Volume per atom, density of states near the Fermi level, density and Fermi velocity across crystals of the CsCl type

We ran SCAN calculations in VASP 6.6.1 on 10 crystals of the CsCl type, and the table shows the resulting volume per atom, density of states near the Fermi level, density and Fermi velocity.

| crystal | volume per atom (Å³) | DOS within 0.2 eV of the Fermi level (states/eV per atom) | density (g/cm³) | mean Fermi velocity (×10⁵ m/s) |
|---|---|---|---|---|
| NbW | 16.66 | 0.547 | 13.79 | 8.7 |
| InPb | 28.55 | 0.478 | 9.36 | 13.4 |
| ZrPd | 18.37 | 0.998 | 8.93 | 5.3 |
| TiPd | 15.57 | 1.352 | 8.23 | 3.8 |
| LaAg | 27.29 | 0.726 | 7.51 | 5.9 |
| YAg | 23.46 | 0.574 | 6.96 | 6.3 |
| GaIn | 22.27 | 0.412 | 6.88 | 15.0 |
| BeNi | 8.55 | 0.430 | 6.58 | 4.3 |
| ScAg | 19.53 | 0.653 | 6.50 | 5.8 |
| TiAl | 15.87 | 0.966 | 3.92 | 3.1 |

Crystals with a larger volume per atom mostly have a higher Fermi velocity as well, although the trend is not strict. One exception to this is LaAg, which has a larger volume per atom than NbW (27.29 Å³ against 16.66 Å³), yet its Fermi velocity of 5.9 ×10⁵ m/s is lower than the 8.7 ×10⁵ m/s of NbW. Likewise, TiAl has a larger volume per atom than BeNi, with 15.87 Å³ against 8.55 Å³, and still its Fermi velocity of 3.1 ×10⁵ m/s is lower than the 4.3 ×10⁵ m/s found for BeNi.